We calculated the maximum atomic spin moments of 8 crystals that contain lithium with LDA in GPAW. The results are collected in the table. The structures used here had been relaxed with PBEsol in a previous step. Unlike the other columns, the mean atomic mass requires no calculation beyond the formula.

| crystal | structure | mean atomic mass (u) | max. spin moment of an atom (μB) |
|---|---|---|---|
| Li2NbOsO6 | R-3 | 39 | 0.010 |
| Li2IrO3 | C2/m | 42 | 0.529 |
| LiNiO2 | R-3m | 24 | 0.721 |
| Li6CoBi2 | P-62m | 58 | 1.227 |
| Li6CoPb2 | P-62m | 57 | 1.265 |
| LiFeAgTe2 | C2/m | 85 | 2.726 |
| LiMnTeSe | Cm | 67 | 3.686 |
| Li2MnO2 | P-3m1 | 20 | 4.286 |

In this set, Li2NbOsO6 has the smallest maximum atomic spin moment, 0.010 μB, and Li2MnO2 the largest, 4.286 μB. For these crystals, the maximum atomic spin moment and the mean atomic mass appear unrelated.